## Volume per atom and elastic constant C33, computed for crystals that contain hydrogen

Calculations with PBEsol in VASP gave the volume per atom and elastic constant C33 of 15 crystals that contain hydrogen shown in the table.

```
crystal          volume per atom (Å³)  C33 (GPa)
BeH2 (rutile)                    5.56     255.83
AlH3 (R-3c)                      7.98     124.23
LiAgH2 (R-3m)                   10.12     104.32
CaGeBH (P3m1)                   13.04     112.35
CaH2 (rutile)                   15.21      94.35
Cd2AsH (P4/mmm)                 17.94      99.53
SrCdSnH2 (P3m1)                 18.43      46.91
SrGaGeH (P3m1)                  18.58      65.80
Sr2HN (R-3m)                    19.27      63.71
BaGaSiH (P3m1)                  19.89      66.15
BaGaSnH (P3m1)                  23.12      49.20
SrSbH (R3m)                     25.25      43.86
BaHI (P4/nmm)                   27.37      36.30
K4HBr3 (P4/mmm)                 33.13      35.50
K4HI3 (P4/mmm)                  39.78      29.67
```

The data show a general tendency for elastic constant C33 to fall as volume per atom rises. The tendency does not hold for BaGaSiH compared with SrCdSnH2. Although BaGaSiH has the larger volume per atom (19.89 Å³, against 18.43 Å³ for SrCdSnH2), its elastic constant C33 of 66.15 GPa is higher than the 46.91 GPa of SrCdSnH2.